Using VASP, the band gaps of 10 crystals of space group Amm2 were calculated with r2SCAN. The results are tabulated below. The geometries used here were obtained from an earlier relaxation with PBEsol. Values of mean atomic mass are taken from the formula and were not calculated.

\begin{tabular}{lrr}
\hline
crystal & mean atomic mass (u) & band gap (eV) \\
\hline
Sr2ZrPbO6 & 57 & 1.280 \\
TiNbAl3Co & 47 & 0.000 \\
Ta3NbO10 & 57 & 3.159 \\
Y2SiGe & 70 & 0.000 \\
Ba5NaCaLiN2 & 78 & 0.000 \\
SrTaPbBiO6 & 78 & 1.702 \\
ScBN2 & 21 & 0.000 \\
CsPbBr3 & 116 & 2.127 \\
Sr2HfPbO6 & 66 & 1.262 \\
Ni2PdPt3Si3 & 99 & 0.000 \\
\hline
\end{tabular}

The band gap and the mean atomic mass do not appear to be related in any clear way here.